Table of volume per atom and formation energy: crystals of space group Fd-3m

For this table we calculated the volume per atom and formation energy of 9 crystals of space group Fd-3m, using PBEsol as implemented in VASP. Mean atomic masses are taken from the formulas and are not part of the calculated output.

```
crystal	volume per atom (Å³)	mean atomic mass (u)	formation energy (eV/atom)
Fe3C4	9.10	31	1.12
Cd2As2O7	10.83	44	-1.25
Cd2Sb2O7	12.51	53	-1.44
Cd2Bi2O7	13.93	69	-0.96
CsOs2O6	14.62	68	-1.28
CrS2	16.75	39	-0.56
NaSnS2	21.46	51	-0.72
RbOs2S6	23.49	73	-0.11
Si3Sb4	25.81	82	0.35
```

On the whole, mean atomic mass and volume per atom rise together here: a higher mean atomic mass usually comes with a larger volume per atom. An example that goes the other way: the mean atomic mass of Cd2Sb2O7 (53 u) is higher than that of CrS2 (39 u), and still Cd2Sb2O7 has a smaller volume per atom, 12.51 Å³ compared with 16.75 Å³. Averaged over the 4 crystals that contain oxygen, the volume per atom is 12.97 Å³. For the remaining crystals it is 19.32 Å³.